# Change in volume per atom and density of states near the Fermi level of selected point defects in crystals that contain tin

Calculated values of change in volume per atom and density of states near the Fermi level are tabulated for 21 point defects in crystals that contain tin. The method is r2SCAN and the program VASP 6.6.1.

| crystal | crystal structure | defect | change in volume (%) | DOS within 0.4 eV of the Fermi level (states/eV per atom) |
|---|---|---|---|---|
| Ti2Sn | P6_3/mmc | 25% Sb | -0.15 | 0.909 |
| AuSn | NiAs type | 12.5% Ti | -2.05 | 0.490 |
| NiAg2Sn | P4/nmm | 6.25% Cd | 0.71 | 0.410 |
| Zr2SnC | P6_3/mmc | Cl-doped, cell of 32 atoms | 1.61 | 0.353 |
| CuAu5Sn6 | P-3m1 | 20% Zn | -0.80 | 0.345 |
| Hf2SnC | P6_3/mmc | 12.5% N | -0.62 | 0.333 |
| Cu3Sn | P6_3/mmc | 16.7% Pt | 3.39 | 0.332 |
| CuAgSn | I4/mmm | 25% Au | 3.67 | 0.316 |
| Cs4Au7Sn2 | R-3m | Bi-doped, cell of 26 atoms | 1.92 | 0.288 |
| NbSnS2 | P6_3/mmc | 6.25% O | -0.67 | 0.256 |
| MgSnSb2 | R3m | 25% Cu | -4.16 | 0.252 |
| YAuSn | P6_3mc | 8.33% Cd | 0.52 | 0.251 |
| Ag12Sn3Sb | Pmm2 | 4.17% Mg | 0.32 | 0.238 |
| LiMgPdSn | F-43m | 25% In | 1.90 | 0.235 |
| GeSnPb2 | R3m | 14.3% Sb | 1.92 | 0.199 |
| Si5Ge2SnC2 | R3m | 25% B | 0.91 | 0.187 |
| SiGeSn2 | R3m | 6.25% Sb | 0.78 | 0.178 |
| GeSn | P3m1 | P-doped, cell of 24 atoms | 0.20 | 0.172 |
| CdSnSe2 | P4/mmm | Ga-doped, cell of 32 atoms | -0.07 | 0.171 |
| Si3Sn | C2/m | 25% Ga | -3.41 | 0.088 |
| Si4GeSn2C5 | Cm | 12.5% B | -3.04 | 0.054 |

In this table the density of states near the Fermi level and the change in volume per atom show no clear relation.